Computed mean nearest-neighbour distance, formation energy and density of states near the Fermi level in crystals of space group Fmm2

For 11 crystals of space group Fmm2, we collect here the mean nearest-neighbour distance, formation energy and density of states near the Fermi level as obtained from PBE calculations carried out in VASP. The mean atomic mass listed in the table follows from the formula alone and was not computed.

| crystal | mean nearest-neighbour distance (Å) | formation energy (eV/atom) | DOS within 0.2 eV of the Fermi level (states/eV per atom) | mean atomic mass (u) |
|---|---|---|---|---|
| TaWMo | 2.74 | −0.077 | 0.49 | 154 |
| Hf3Nb4 | 2.83 | 0.096 | 1.53 | 130 |
| Li2Hg2Sn2Sb3As | 2.78 | −0.114 | 0.22 | 109 |
| NiCuRu | 2.49 | 0.287 | 1.45 | 74 |
| CoNi2PtB2 | 2.17 | −0.190 | 0.64 | 66 |
| VWMoSi6 | 2.59 | −0.419 | 0.33 | 55 |
| Al3InCu2 | 2.60 | −0.063 | 0.36 | 54 |
| Co3NiB2 | 2.12 | −0.230 | 1.20 | 43 |
| FeCoNi2B2 | 2.13 | −0.248 | 0.91 | 42 |
| Fe3CoB2 | 2.14 | −0.300 | 0.74 | 41 |
| Mn3CoB2 | 2.13 | −0.342 | 1.12 | 41 |

In most cases, a crystal with a larger mean nearest-neighbour distance than another also has a higher mean atomic mass. An example of an exception is provided by Fe3CoB2 and Co3NiB2. The mean nearest-neighbour distance is larger for Fe3CoB2 (2.14 Å) than for Co3NiB2 (2.12 Å), but the mean atomic mass is lower for Fe3CoB2, at 41 u against 43 u. In terms of mean nearest-neighbour distance, the table spans from Co3NiB2, at 2.12 Å, up to Hf3Nb4, at 2.83 Å.

It should be kept in mind that such calculations say nothing about whether every one of these crystals can be synthesised. Some are known only on paper.